Maximum zone-centre phonon frequency without LO shift and volume per atom of crystals of the CsCl type

The following values of the maximum zone-centre phonon frequency without LO shift and volume per atom refer to 7 crystals of the CsCl type and were obtained from PET-OMat-S calculations performed with UPET.

| crystal | max. phonon at Γ, no LO shift (cm⁻¹) | volume per atom (Å³) |
|---|---|---|
| MgMn | 267.9 | 16.975 |
| CuIr | 230.8 | 13.171 |
| DyMg | 212.5 | 27.012 |
| ThP | 187.7 | 22.401 |
| ThAs | 131.2 | 24.483 |
| ThSb | 111.9 | 28.823 |
| TmCd | 105.3 | 25.300 |

At the upper end of the volume per atom values stands ThSb, with 28.823 Å³. At the lower end stands CuIr, with 13.171 Å³. A tendency can be seen for the volume per atom to be smaller in those crystals whose maximum zone-centre phonon frequency without LO shift is higher. DyMg and ThAs illustrate that the relation is not strict: DyMg has the higher maximum zone-centre phonon frequency without LO shift of the two (212.5 cm⁻¹ against 131.2 cm⁻¹), yet the larger volume per atom (27.012 Å³ against 24.483 Å³). In the series ThP 22.401 Å³, ThAs 24.483 Å³, ThSb 28.823 Å³, in which one element is replaced by the next member of its group, the volume per atom increases at every step.